The table lists 10 point defects in crystals that contain platinum. For each one it gives the density of states near the Fermi level, change in volume per atom and distance to the site's neighbours. All values were calculated with r2SCAN in GPAW 26.7.0.

| crystal | crystal structure | defect | DOS within 0.4 eV of the Fermi level (states/eV per atom) | change in volume (%) | mean distance to neighbours (Å) |
|---|---|---|---|---|---|
| PtBiTe | P2_13 | 25% W | 0.62 | -1.242 | 2.5111 |
| PtSi | Pnma | 25% Ga | 0.21 | 0.855 | 2.6475 |
| CoPtSi2 | Pmc2_1 | 25% Au | 0.24 | 1.289 | 2.6758 |
| BaPtP | P2_13 | 25% Te | 0.42 | 7.171 | 2.7429 |
| Al6CuPt2 | P-3m1 | 16.7% Ge | 0.31 | 0.057 | 2.7926 |
| PtSb2 | Pa-3 | 12.5% Bi | 0.17 | 1.616 | 2.7931 |
| TaPt3 | Pmmn | 16.7% Zn | 0.42 | -0.935 | 2.7951 |
| PtBiSb | R3 | 25% In | 0.41 | -0.999 | 2.8107 |
| In2Pt8As | P4/mmm | 12.5% Ag | 0.27 | 0.991 | 2.8632 |
| Pd2Pt2GeSn | Pmmm | 25% In | 0.37 | 2.990 | 2.9170 |

Knowing the change in volume per atom of a crystal in this table tells you little about its distance to the site's neighbours. The distance to the site's neighbours ranges from 2.5111 Å for PtBiTe with 25% W up to 2.9170 Å for Pd2Pt2GeSn with 25% In.